Each row of the table below is one of 8 crystals that contain tin. The columns give the net spin moment per atom and density of states near the Fermi level, which we calculated with PW91 in FLEUR. All structures had been relaxed with PBE before we ran the calculations described here.

| crystal | net moment per atom (μB) | DOS within 0.2 eV of the Fermi level (states/eV per atom) |
|---|---|---|
| CeLuSn6 (P4/mmm) | 0.102 | 1.0 |
| Sr2RuSnO6 (Fm-3m) | 0.203 | 0.4 |
| Ba2RuSnO6 (P4/mmm) | 0.212 | 0.3 |
| PrLuSn6 (P4/mmm) | 0.299 | 1.9 |
| TiFeSn (half-Heusler) | 0.474 | 1.0 |
| Mn3SnC (Pm-3m) | 0.636 | 0.8 |
| FeSn (P6/mmm) | 0.928 | 0.8 |
| Li2MnSn (Heusler) | 1.076 | 0.5 |

Sorting the crystals by net spin moment per atom did not put the density of states near the Fermi level in any clear order. Of all the crystals, Li2MnSn had the largest net spin moment per atom (1.076 μB), while CeLuSn6 had the smallest (0.102 μB).